The table below gathers 18 films with (111) faces and gives their minimum direct gap, electron affinity, ionisation energy and surface energy, all calculated with PBE in Quantum ESPRESSO.

```
crystal        crystal structure    film  minimum direct gap (eV)  electron affinity (eV)  ionisation energy (eV)  surface energy (J/m²)
SrF2(111)               fluorite   6.8 Å                    6.369                     1.4                     7.7                  0.343
K2PtBr6(111)               Fm-3m  12.2 Å                    1.369                     4.9                     6.3                  0.051
CdF2(111)               fluorite  15.9 Å                    3.262                     5.3                     8.3                  0.324
BaF2(111)               fluorite  10.8 Å                    6.094                     1.2                     7.2                  0.276
Cs2SnI6(111)               Fm-3m  20.9 Å                    0.396                     5.3                     5.7                  0.041
Li2Te(111)          antifluorite  11.3 Å                    3.068                     1.8                     4.6                  0.225
SrH2(111)               fluorite  13.5 Å                    2.859                     2.6                     4.1                  0.300
MgTe2(111)                  Pa-3  12.3 Å                    0.733                     4.9                     5.6                  0.639
Rb2S(111)           antifluorite   9.0 Å                    1.893                     1.2                     2.9                  0.146
CaF2(111)               fluorite  12.7 Å                    6.853                     1.4                     8.1                  0.373
Rb2TiCl6(111)              Fm-3m  11.8 Å                    2.268                     4.5                     6.7                  0.056
Mg2Sn(111)          antifluorite  15.7 Å                    0.792                     3.2                     3.3                  0.433
BaCl2(111)              fluorite  17.1 Å                    5.486                     1.8                     7.1                  0.168
K2PtCl6(111)               Fm-3m  17.3 Å                    1.881                     4.8                     6.7                  0.061
Cs2SnCl6(111)              Fm-3m   6.2 Å                    2.866                     4.0                     6.8                  0.056
Cu2O(111)                  Pn-3m   9.9 Å                    0.525                     4.3                     4.8                  0.739
PbF2(111)               fluorite  13.8 Å                    4.368                     2.4                     6.7                  0.204
Ag2O(111)                  Pn-3m  11.1 Å                    0.351                     4.7                     5.1                  0.479
```

The largest minimum direct gap in the table belongs to CaF2(111), at 6.853 eV, while Ag2O(111) sits at the other end with 0.351 eV. There is a general trend linking the two properties. Crystals whose ionisation energy is higher mostly have a minimum direct gap that is larger too. The trend does not always hold. Cs2SnI6(111) has a higher ionisation energy than Rb2S(111) (5.7 eV against 2.9 eV), yet its minimum direct gap is smaller: 0.396 eV compared with 1.893 eV. Averaged over the 5 crystals that contain fluorine, the minimum direct gap comes to 5.389 eV. The remaining crystals average 1.884 eV.